All entries in the table come from PBE calculations in SIESTA 5.4.2 and give the ionisation energy, minimum direct gap and electron affinity of 10 films with (11-20) faces. The structures had been relaxed with PBEsol before these calculations.

| crystal | crystal structure | film | ionisation energy (eV) | minimum direct gap (eV) | electron affinity (eV) |
|---|---|---|---|---|---|
| ScAlO3(11-20) | R3c | 10.1 Å | 6.5 | 3.905 | 2.6 |
| LiNbO3(11-20) | R3c | 10.3 Å | 6.8 | 3.060 | 3.7 |
| AlH3(11-20) | R-3c | 6.6 Å | 6.2 | 2.754 | 3.9 |
| LaAlH6(11-20) | R-3m | 16.1 Å | 5.2 | 2.723 | 3.1 |
| Ga2SbP(11-20) | P3m1 | 4.1 Å | 5.2 | 1.593 | 3.6 |
| MgHgTeSe(11-20) | R3m | 8.9 Å | 5.5 | 1.535 | 4.0 |
| AlInAs2(11-20) | R3m | 8.3 Å | 5.1 | 1.507 | 3.8 |
| AlIn4As2P3(11-20) | R3m | 8.3 Å | 5.1 | 1.471 | 3.8 |
| GaAlAs2(11-20) | R3m | 16.0 Å | 5.0 | 1.281 | 4.1 |
| Pb2SeS(11-20) | R-3m | 8.5 Å | 4.5 | 1.256 | 3.3 |

Pb2SeS(11-20) sits at the bottom of the ionisation energy range with 4.5 eV, and LiNbO3(11-20) at the top with 6.8 eV. Across the table, a higher ionisation energy and a larger minimum direct gap generally occur together. MgHgTeSe(11-20) runs against this trend: its ionisation energy is higher than that of LaAlH6(11-20) (5.5 eV against 5.2 eV), yet its minimum direct gap is smaller (1.535 eV against 2.723 eV). Grouping the crystals by whether they contain arsenic gives a mean ionisation energy of 5.1 eV for the 3 that do and 5.7 eV for the others.